We calculated the maximum atomic spin moment, degree of spin polarisation near the Fermi level and density of states near the Fermi level of 13 crystals of space group C2/m with r2SCAN, using VASP, and collect the results in the table below. All calculations were performed on structures that had previously been relaxed with PBE.

| crystal | max. spin moment of an atom (μB) | degree of spin polarisation (%) | DOS within 0.2 eV of the Fermi level (states/eV per atom) |
|---|---|---|---|
| LuAg2RuO4 | 0.826 | 99.69 | 0.25 |
| ZrHf2CrC4 | 2.323 | 54.74 | 0.27 |
| Cr2AuRuO4 | 2.900 | 25.56 | 0.30 |
| Nb3Cr2N5 | 2.824 | 15.54 | 0.38 |
| KNaCo4Se4 | 1.944 | 3.00 | 0.45 |
| Al2FeRuO6 | 3.576 | 1.64 | 0.46 |
| Fe3CoPt4 | 3.313 | 43.03 | 0.50 |
| Mn4AlGaP4 | 2.015 | 2.95 | 0.59 |
| TiWSn6 | 1.090 | 21.01 | 0.69 |
| Co3Ru | 1.959 | 24.42 | 0.72 |
| Fe3CoNi2 | 2.920 | 67.29 | 0.82 |
| CoPd | 2.149 | 72.58 | 0.89 |
| Ni4Pt3 | 0.932 | 66.08 | 0.99 |

No systematic correlation between the maximum atomic spin moment and the degree of spin polarisation near the Fermi level is apparent in these data. The maximum atomic spin moment ranges from 0.826 μB for LuAg2RuO4 to 3.576 μB for Al2FeRuO6.